Table of mean nearest-neighbour distance and density for crystals of space group P-6m2

I used GPAW with PBE+D3(BJ) to calculate the mean nearest-neighbour distance and density of 17 crystals of space group P-6m2. The table collects the results.

```
crystal    mean nearest-neighbour distance (Å)  density (g/cm³)
TaSbP2I2                                 2.776              6.4
ReMoTe4                                  2.700              9.2
WPI                                      2.621              9.6
TaPtW2Se8                                2.555              9.3
TaW2MoSe8                                2.547              8.8
WPBr                                     2.546              9.2
WPCl                                     2.503              8.2
ZrWS4                                    2.484              5.8
W2MoSnS8                                 2.449              6.3
TiTaS4                                   2.448              5.3
Mo2SeS3                                  2.432              5.7
Ga4SeS3                                  2.387              4.2
InB2Sb3                                  2.327              6.2
WMoN2Cl2                                 2.279              7.7
SnC3                                     1.870              4.1
CuSiN2                                   1.787              4.6
FeB3N4                                   1.553              2.9
```

The mean nearest-neighbour distance tends to grow with the density, with some exceptions. The tendency does not hold for WPBr and TaSbP2I2. The density of WPBr is higher (9.2 g/cm³ against 6.4 g/cm³), but its mean nearest-neighbour distance (2.546 Å) is smaller than that of TaSbP2I2 (2.776 Å). Down the group, each replacement raises the mean nearest-neighbour distance: WPCl 2.503 Å, WPBr 2.546 Å, WPI 2.621 Å.